For 8 crystals that contain titanium, mean nearest-neighbour distance, minimum direct gap, formation energy and density were calculated with r2SCAN in VASP 6.6.1 and are given in the table.

| crystal | mean nearest-neighbour distance (Å) | minimum direct gap (eV) | formation energy (eV/atom) | density (g/cm³) |
|---|---|---|---|---|
| TiPtSn (half-Heusler) | 2.6816 | 1.7 | -0.9434 | 10.114 |
| Ti2Bi2O7 (Fd-3m) | 2.0498 | 3.1 | -2.4246 | 7.530 |
| HfTiO4 (P2_12_12) | 1.9561 | 3.1 | -3.6113 | 7.181 |
| TiAlAgTe4 (I-4) | 2.6520 | 1.2 | -0.4763 | 4.985 |
| TiGeO4 (I-4m2) | 1.8975 | 3.1 | -2.5614 | 4.627 |
| TiSi3O8 (Pmmm) | 1.7854 | 1.5 | -2.9540 | 4.237 |
| CaTiN2 (I-42d) | 2.0478 | 3.1 | -1.5941 | 3.351 |
| TiGeO4 (P312) | 1.7519 | 4.6 | -2.4771 | 2.418 |

The highest density was found for TiPtSn, at 10.114 g/cm³. The lowest density was that of TiGeO4 (P312), at 2.418 g/cm³. On the whole, a larger mean nearest-neighbour distance went with a higher density in this table. The comparison of CaTiN2 with TiGeO4 (I-4m2) ran the other way. With 2.0478 Å against 1.8975 Å, CaTiN2 had the larger mean nearest-neighbour distance, yet its density of 3.351 g/cm³ was lower than the 4.627 g/cm³ of TiGeO4 (I-4m2). TiPtSn and TiAlAgTe4 had nearly the same mean nearest-neighbour distance (2.6816 Å and 2.6520 Å) but clearly different density: 10.114 g/cm³ against 4.985 g/cm³.